Calculated maximum gap near the Fermi level, maximum shift of a host atom, defect formation energy and outward shift of the neighbours for point defects in crystals that contain oxygen

The following 12 point defects in crystals that contain oxygen were calculated with PBEsol in VASP, and the table reports their maximum gap near the Fermi level, maximum shift of a host atom, defect formation energy and outward shift of the neighbours.

```
crystal,crystal structure,defect,max. gap near the Fermi level (eV),max. shift of a host atom (Å),defect formation energy (eV),mean outward shift of neighbours (Å)
MgZn4CdO6,P2/m,"Cd-on-Zn antisite (site 2 of 2), cell of 24 atoms",0.45,0.11,1.30,0.105
ScZnInO4,R3m,"O vacancy (next to 1 Sc and 3 Zn), cell of 27 atoms",1.00,0.17,4.64,-0.064
SiGeSn2O8,Immm,"O vacancy (next to 1 Si and 2 Sn), cell of 23 atoms",1.15,0.18,3.97,-0.065
MgZn2O3,P-3m1,"O vacancy (next to 6 Zn), cell of 23 atoms",1.25,0.45,4.30,-0.079
GaInO3,P6_3/mmc,"Ga-on-In antisite, cell of 30 atoms",1.39,0.13,-0.32,-0.132
TaNbO5,Pm,"O vacancy (site 4 of 5), cell of 27 atoms",1.69,0.20,5.84,0.021
CdSi2SnO6,C2/c,"Si-on-Cd antisite, cell of 40 atoms",2.10,0.40,0.62,0.075
Zr2HfTiO8,Pm,"Zr vacancy (site 1 of 2), cell of 23 atoms",2.67,1.37,14.07,0.227
BaLaAlO4,I4mm,"Al vacancy, cell of 34 atoms",2.76,0.43,10.78,0.200
SiGeO4,Pmmm,"Si-on-Ge antisite (site 2 of 2), cell of 36 atoms",3.01,0.08,-3.22,-0.067
Al2Ga2SiO8,C2/m,"Al vacancy, cell of 25 atoms",3.37,0.24,12.63,0.158
BPO4,I-4,"P-on-B antisite, cell of 30 atoms",3.76,0.68,5.18,0.134
```

Taken as a whole, the entries with a larger outward shift of the neighbours also show a higher defect formation energy in most cases. The Cd-on-Zn antisite in MgZn4CdO6 and the O vacancy in ScZnInO4 run counter to this tendency. The Cd-on-Zn antisite in MgZn4CdO6 has the larger outward shift of the neighbours of the two, 0.105 Å against -0.064 Å, but a lower defect formation energy, 1.30 eV against 4.64 eV. A further exception is the Si-on-Cd antisite in CdSi2SnO6 compared with the O vacancy in MgZn2O3: the outward shift of the neighbours of the Si-on-Cd antisite in CdSi2SnO6 is larger (0.075 Å against -0.079 Å), yet its defect formation energy is lower (0.62 eV against 4.30 eV). The defect formation energy is highest for the Zr vacancy in Zr2HfTiO8 and lowest for the Si-on-Ge antisite in SiGeO4, with values of 14.07 eV and -3.22 eV respectively. All defects considered here are neutral. Their energies are given for atoms exchanged with the pure elements.